**Substitution energy and change in volume per atom for aluminium-doped crystals that contain germanium**

This table holds calculated substitution energy and change in volume per atom for 16 aluminium-doped crystals that contain germanium. The calculations used PET-OMat-S as implemented in UPET.

```
crystal     crystal structure                                                                defect  substitution energy (eV)  change in volume (%)
Si14GePb                P-42m                                            Al-doped, cell of 32 atoms                     0.342                   0.9
Si3Ge4Sn                 P3m1                                            Al-doped, cell of 32 atoms                    −0.309                  −1.5
SiGe                 wurtzite                                            Al-doped, cell of 36 atoms                     0.233                   0.6
ZrTiGe2O8                Immm                                            Al-doped, cell of 36 atoms                    −2.018                  −0.1
SiGe7                    P3m1                                            Al-doped, cell of 32 atoms                     0.277                   0.1
Ta2W2Si7Ge                 Cm                                            Al-doped, cell of 48 atoms                    −0.002                   0.0
Si2GeC                    R3m                                            Al-doped, cell of 28 atoms                    −1.503                   0.4
SiGe4                    R-3m                                            Al-doped, cell of 30 atoms                     0.299                   0.2
KAgGeF6                 F-43m                                            Al-doped, cell of 36 atoms                    −2.939                  −2.6
Si2Ge2Sn                  R3m                                            Al-doped, cell of 30 atoms                    −0.127                   0.5
Si3Ge7                    R3m                                            Al-doped, cell of 30 atoms                     0.325                   0.9
CoNiSi3Ge                 R3m                                            Al-doped, cell of 24 atoms                     2.580                   4.0
Hf2GeO6                  C222                                            Al-doped, cell of 36 atoms                    −1.594                   0.0
Si3Ge12Sn                  Pm                                            Al-doped, cell of 32 atoms                     0.430                   0.1
Si5Ge2                    R3m                                            Al-doped, cell of 42 atoms                     0.461                   0.6
SiGe3                  P6_3mc  Al-doped, −1.6% biaxial strain in the (0001) plane, cell of 32 atoms                     0.416                   0.3
```

- A higher substitution energy mostly goes with a larger change in volume per atom in this table.
- Al-doped Si3Ge12Sn runs against this: its substitution energy is higher than that of Al-doped SiGe (0.430 eV against 0.233 eV), yet its change in volume per atom is smaller (0.1 % against 0.6 %).
- The same holds for Al-doped SiGe7 against Al-doped Si2GeC: substitution energy 0.277 eV against −1.503 eV, hence higher for Al-doped SiGe7, while the change in volume per atom of Al-doped SiGe7 (0.1 %) is smaller than the 0.4 % of Al-doped Si2GeC.

Defect energies are for neutral defects and for atoms exchanged with the pure elements.